**Table of effective electron mass and minimum direct gap for crystals that contain oxygen**

For 6 crystals that contain oxygen, we calculated the effective electron mass and minimum direct gap with PBE in GPAW, and the results are gathered in the table below. The crystal structures used here had been relaxed beforehand with PBEsol. The mean atomic mass is not a calculated result. It follows directly from the chemical formula.

\begin{tabular}{lrrrr}
\hline
crystal & structure & mean atomic mass (u) & electron mass (mₑ) & minimum direct gap (eV) \\
\hline
ZnCdSiO4 & Imma & 38.55 & 0.289 & 1.593 \\
ScAlGaInO6 & Cm & 35.25 & 0.344 & 3.055 \\
Li2AuAsO4 & P-42m & 43.72 & 0.355 & 0.492 \\
Lu2AlGaO6 & Cm & 54.26 & 0.384 & 3.352 \\
NbBiO4 & Cmmm & 60.98 & 0.540 & 1.340 \\
ZnCdW2O8 & P2 & 56.12 & 1.945 & 2.967 \\
\hline
\end{tabular}

- Crystals with a larger effective electron mass mostly have a higher mean atomic mass as well, although this is a tendency rather than a strict rule.
- Compare ScAlGaInO6 with ZnCdSiO4. Although the effective electron mass of ScAlGaInO6 (0.344 mₑ) is larger than that of ZnCdSiO4 (0.289 mₑ), the mean atomic mass of ScAlGaInO6 (35.25 u) is lower than that of ZnCdSiO4 (38.55 u).
- The largest effective electron mass in the table belongs to ZnCdW2O8 (1.945 mₑ). The smallest effective electron mass belongs to ZnCdSiO4 (0.289 mₑ).